# Density and volume per atom of crystals that contain phosphorus

This table gives density and volume per atom for 11 crystals that contain phosphorus. They were computed in UPET at the PET-OMat-S+D3(BJ) level. The mean atomic mass is not a calculated result but follows from the formula.

| crystal | density (g/cm³) | volume per atom (Å³) | mean atomic mass (u) |
|---|---|---|---|
| In3AsP2 (Pmm2) | 5.020 | 26.54 | 80 |
| KPH2SO3 (Cm) | 2.236 | 14.12 | 19 |
| GePbP2 (P3m1) | 5.286 | 26.84 | 85 |
| In3As2P (P3m1) | 5.275 | 27.56 | 88 |
| Al2PN (R3m) | 2.778 | 14.78 | 25 |
| Li2P3 (C2/m) | 1.973 | 17.98 | 21 |
| Rb5PH2 (P4/mmm) | 2.568 | 37.20 | 58 |
| In4SbAs2P (P-42m) | 5.384 | 29.37 | 95 |
| Al2GaP3 (P3m1) | 2.964 | 20.23 | 36 |
| AlGa3AsP3 (R3m) | 4.025 | 20.83 | 50 |
| AlB5P6 (Amm2) | 2.200 | 16.78 | 22 |

The volume per atom and the mean atomic mass tend to rise together: a larger volume per atom usually goes with a higher mean atomic mass. Li2P3 and Al2PN go against this tendency. The volume per atom of Li2P3 is larger (17.98 Å³ against 14.78 Å³), yet its mean atomic mass is lower: 21 u against 25 u.

Rb5PH2 and GePbP2 also break the tendency: Rb5PH2 has the larger volume per atom (37.20 Å³ against 26.84 Å³), yet its mean atomic mass is lower (58 u against 85 u). Rb5PH2 has the largest volume per atom, 37.20 Å³, while KPH2SO3 has the smallest, 14.12 Å³.